Calculated with PBE in VASP, the outward shift of the neighbours and density of states near the Fermi level of 13 point defects in crystals that contain palladium are collected in the table below.

```json
[
  {"crystal": "NiPd", "crystal structure": "R-3m", "defect": "Pd vacancy, cell of 31 atoms", "mean outward shift of neighbours (Å)": -0.055, "DOS within 0.4 eV of the Fermi level (states/eV per atom)": 1.49},
  {"crystal": "CoPd3", "crystal structure": "Cu3Au type", "defect": "Co-on-Pd antisite, cell of 32 atoms", "mean outward shift of neighbours (Å)": -0.046, "DOS within 0.4 eV of the Fermi level (states/eV per atom)": 1.41},
  {"crystal": "PdIr2", "crystal structure": "I4/mmm", "defect": "Ir-on-Pd antisite, cell of 27 atoms", "mean outward shift of neighbours (Å)": -0.019, "DOS within 0.4 eV of the Fermi level (states/eV per atom)": 1.23},
  {"crystal": "V2FePd", "crystal structure": "P4/mmm", "defect": "V-on-Fe antisite, cell of 32 atoms", "mean outward shift of neighbours (Å)": 0.046, "DOS within 0.4 eV of the Fermi level (states/eV per atom)": 1.13},
  {"crystal": "FePd", "crystal structure": "R-3m", "defect": "Fe vacancy, cell of 31 atoms", "mean outward shift of neighbours (Å)": 0.000, "DOS within 0.4 eV of the Fermi level (states/eV per atom)": 1.01},
  {"crystal": "BaPd2As2", "crystal structure": "I4/mmm", "defect": "Ba vacancy, cell of 24 atoms", "mean outward shift of neighbours (Å)": 0.005, "DOS within 0.4 eV of the Fermi level (states/eV per atom)": 0.57},
  {"crystal": "SrPd2As2", "crystal structure": "P4/nmm", "defect": "Pd vacancy (4-fold site), cell of 29 atoms", "mean outward shift of neighbours (Å)": 0.044, "DOS within 0.4 eV of the Fermi level (states/eV per atom)": 0.50},
  {"crystal": "InPdSn", "crystal structure": "P3m1", "defect": "Sn-on-In antisite, cell of 27 atoms", "mean outward shift of neighbours (Å)": -0.016, "DOS within 0.4 eV of the Fermi level (states/eV per atom)": 0.40},
  {"crystal": "LaPd2As2", "crystal structure": "I4/mmm", "defect": "Pd vacancy, cell of 24 atoms", "mean outward shift of neighbours (Å)": -0.135, "DOS within 0.4 eV of the Fermi level (states/eV per atom)": 0.38},
  {"crystal": "AlPd", "crystal structure": "CsCl type", "defect": "Pd vacancy, cell of 31 atoms", "mean outward shift of neighbours (Å)": -0.066, "DOS within 0.4 eV of the Fermi level (states/eV per atom)": 0.35},
  {"crystal": "PdPtSi2", "crystal structure": "Pmc2_1", "defect": "Si-on-Pd antisite, −2% biaxial strain in the (001) plane, cell of 32 atoms", "mean outward shift of neighbours (Å)": 0.001, "DOS within 0.4 eV of the Fermi level (states/eV per atom)": 0.31},
  {"crystal": "PdPt2IrSi4", "crystal structure": "Pm", "defect": "Ir-on-Pt antisite (next to 2 Pd, 2 Pt and 6 Si), cell of 32 atoms", "mean outward shift of neighbours (Å)": -0.021, "DOS within 0.4 eV of the Fermi level (states/eV per atom)": 0.23},
  {"crystal": "Al3Pd2", "crystal structure": "P-3m1", "defect": "Al-on-Pd antisite, cell of 30 atoms", "mean outward shift of neighbours (Å)": 0.050, "DOS within 0.4 eV of the Fermi level (states/eV per atom)": 0.22}
]
```

The density of states near the Fermi level ranges from 0.22 states/eV per atom for the Al-on-Pd antisite in Al3Pd2 to 1.49 states/eV per atom for the Pd vacancy in NiPd. In this table, the density of states near the Fermi level and the outward shift of the neighbours show no clear relation.